Mean nearest-neighbour distance, effective electron mass and maximum zone-centre phonon frequency without LO shift of crystals of two elements

These are calculated values, not measured ones: mean nearest-neighbour distance, effective electron mass and maximum zone-centre phonon frequency without LO shift for 6 crystals of two elements, computed with revPBE using SIESTA. The mean atomic mass is given by the composition, so it does not come out of the calculations.

```
crystal    structure  mean nearest-neighbour distance (Å)  electron mass (mₑ)  max. phonon at Γ, no LO shift (cm⁻¹)  mean atomic mass (u)
InP         wurtzite                                2.609                0.04                                   308                    73
InP      zinc blende                                2.608                0.04                                   284                    73
AlP      zinc blende                                2.397                0.34                                   432                    29
BP       zinc blende                                1.986                0.32                                   814                    21
Al4C3           R-3m                                1.983                0.34                                   845                    21
WO3             Cmcm                                1.818                0.39                                   977                    58
```

There is a tendency for the effective electron mass to be smaller where the mean nearest-neighbour distance is larger. Compare AlP with BP: at 2.397 Å against 1.986 Å, the mean nearest-neighbour distance of AlP is larger, while its effective electron mass of 0.34 mₑ is larger than the 0.32 mₑ of BP.